Calculated volume per atom, density and density of states near the Fermi level of crystals that contain phosphorus

The volume per atom, density and density of states near the Fermi level of 10 crystals that contain phosphorus appear in the table that follows. They come from calculations with TPSS, carried out in VASP.

| crystal | volume per atom (Å³) | density (g/cm³) | DOS within 0.2 eV of the Fermi level (states/eV per atom) |
|---|---|---|---|
| MnNiP (P-62m) | 11.12 | 7.2 | 0.60 |
| NiPdP (P-62m) | 12.44 | 8.7 | 0.62 |
| PdPtP (P-62m) | 14.72 | 12.5 | 0.60 |
| BaTaPO2 (P4/mmm) | 17.34 | 7.3 | 0.18 |
| InIrP (half-Heusler) | 18.84 | 9.9 | 0.53 |
| Al3SbPN (P3m1) | 19.21 | 3.6 | 0.25 |
| Cu3PSe4 (P-43m) | 21.07 | 5.3 | 0.36 |
| CaZrP2 (R-3m) | 21.23 | 3.8 | 0.15 |
| YP (rock salt) | 22.80 | 4.4 | 0.10 |
| CaYPS (P4/mmm) | 22.97 | 3.5 | 0.02 |

The highest density of states near the Fermi level in the table belongs to NiPdP, at 0.62 states/eV per atom, and the lowest to CaYPS, at 0.02 states/eV per atom. Crystals with a larger volume per atom tend, on the whole, to have a lower density of states near the Fermi level.

This does not hold for every pair. Although the volume per atom of Cu3PSe4 (21.07 Å³) is larger than that of BaTaPO2 (17.34 Å³), the density of states near the Fermi level of Cu3PSe4 is higher: 0.36 states/eV per atom against 0.18 states/eV per atom. With volumes per atom of 18.84 Å³ and 19.21 Å³, InIrP and Al3SbPN are close in volume per atom. Their densities of states near the Fermi level, however, are 0.53 states/eV per atom and 0.25 states/eV per atom respectively. Calculations of this kind do not show whether all of these crystals can be made, and some of them exist only on paper.